### A table of band gaps for crystals that contain oxygen

The table lists the band gaps of 7 crystals that contain oxygen, calculated with PBEsol in FLEUR MaX-R8.1. The crystal structures had been relaxed beforehand with r2SCAN. The mean atomic mass requires no calculation, since the formula alone fixes it.

```json
[
  {"crystal": "Li3Fe3PtO8", "structure": "R-3m", "band gap (eV)": 0.00, "mean atomic mass (u)": 34.10},
  {"crystal": "Ca2TiSnO6", "structure": "Fm-3m", "band gap (eV)": 3.19, "mean atomic mass (u)": 34.27},
  {"crystal": "GaCdCuO3", "structure": "P3m1", "band gap (eV)": 0.00, "mean atomic mass (u)": 48.95},
  {"crystal": "Ba2ZrHfO6", "structure": "Fm-3m", "band gap (eV)": 3.32, "mean atomic mass (u)": 64.04},
  {"crystal": "MgHgO2", "structure": "R-3m", "band gap (eV)": 1.82, "mean atomic mass (u)": 64.22},
  {"crystal": "HfTiPb2O6", "structure": "I4mm", "band gap (eV)": 2.23, "mean atomic mass (u)": 73.68},
  {"crystal": "Ba3InO", "structure": "Pm-3m", "band gap (eV)": 0.00, "mean atomic mass (u)": 108.56}
]
```

Between the mean atomic mass and the band gap of these crystals there is no clear connection. Although the mean atomic mass is almost equal for the two crystals (64.04 u for Ba2ZrHfO6, 64.22 u for MgHgO2), they differ clearly in band gap (3.32 eV against 1.82 eV).